Crystals of space group Cmce: calculated mean nearest-neighbour distance and density

Using UPET 0.3.1 with PET-OMAD-S, we computed the mean nearest-neighbour distance and density of 13 crystals of space group Cmce, and the table reports the results. The column for the mean atomic mass is derived from the formula rather than from the calculations.

| crystal | mean nearest-neighbour distance (Å) | density (g/cm³) | mean atomic mass (u) |
|---|---|---|---|
| Bi | 3.262 | 11.3 | 209 |
| LaSb2 | 3.070 | 7.2 | 127 |
| Ag2AuBi2 | 2.868 | 12.3 | 166 |
| Ag2Te | 2.845 | 8.3 | 114 |
| In | 2.843 | 6.8 | 115 |
| Sr3AlAs3 | 2.753 | 4.4 | 74 |
| Ga | 2.483 | 6.1 | 70 |
| CoGe2 | 2.442 | 8.1 | 68 |
| LaSO | 2.282 | 5.4 | 62 |
| WS3 | 2.218 | 4.9 | 70 |
| BaSiN2 | 2.000 | 5.3 | 48 |
| Ca2PN3 | 1.901 | 3.4 | 26 |
| Cu3AgO2 | 1.874 | 6.6 | 55 |

- In general, the mean nearest-neighbour distance is larger where the mean atomic mass is higher, with some exceptions.
- Compared with CoGe2, WS3 has a higher mean atomic mass (70 u versus 68 u) but a mean nearest-neighbour distance that is smaller (2.218 Å versus 2.442 Å), contrary to the general tendency.
- The largest mean nearest-neighbour distance in the table belongs to Bi (3.262 Å), and the smallest to Cu3AgO2 (1.874 Å).